For 18 crystals that contain aluminium, the minimum direct gap, effective hole mass and volume per atom were calculated with r2SCAN using VASP. The results are given in the table.

| crystal | structure | minimum direct gap (eV) | hole mass (mₑ) | volume per atom (Å³) |
|---|---|---|---|---|
| AlGa3Sb3P | Pmm2 | 0.508 | 0.113 | 26.6 |
| Al2Ga2InAs5 | R3m | 0.718 | 0.193 | 23.9 |
| AlGa3P3N | Pmm2 | 0.990 | 0.265 | 17.5 |
| AlIn7AsP7 | Pm | 1.068 | 0.198 | 25.3 |
| La2ScAlSe6 | Fm-3m | 1.122 | 0.413 | 25.0 |
| ScAl2GaN4 | P4/mmm | 1.231 | 0.357 | 9.5 |
| InAlN2 | Cm | 1.607 | 1.392 | 12.8 |
| Al3InAs2P2 | P-4m2 | 1.653 | 0.293 | 22.9 |
| AlBPN | P3m1 | 1.714 | 0.376 | 11.4 |
| AlGa2AsP2 | I-4m2 | 1.807 | 0.249 | 21.1 |
| NbAlPb2O6 | Amm2 | 1.851 | 0.514 | 12.3 |
| Sc4AlInN6 | C2/m | 2.071 | 0.516 | 11.2 |
| Sc3Al2GaN6 | Amm2 | 2.152 | 0.419 | 11.9 |
| Sc2Al3InN6 | Amm2 | 2.194 | 0.659 | 10.2 |
| YAlBN3 | P3m1 | 2.357 | 0.936 | 11.2 |
| ScAl2Ga3N6 | P-4m2 | 2.947 | 0.784 | 11.6 |
| Al3B5N8 | Cm | 3.837 | 0.703 | 7.5 |
| NbAlSiGeO8 | I-4m2 | 4.171 | 2.323 | 10.1 |

- Crystals with a larger minimum direct gap tend to have a larger effective hole mass, although not without exception.
- Sc3Al2GaN6 and InAlN2 do not follow this trend. Sc3Al2GaN6 has the larger minimum direct gap (2.152 eV against 1.607 eV), but its effective hole mass is smaller (0.419 mₑ against 1.392 mₑ).
- Of the crystals in the table, NbAlSiGeO8 has the largest effective hole mass (2.323 mₑ) and AlGa3Sb3P the smallest effective hole mass (0.113 mₑ).
- Averaged over the 6 crystals that contain phosphorus, the effective hole mass is 0.249 mₑ, while the other crystals give a mean of 0.767 mₑ.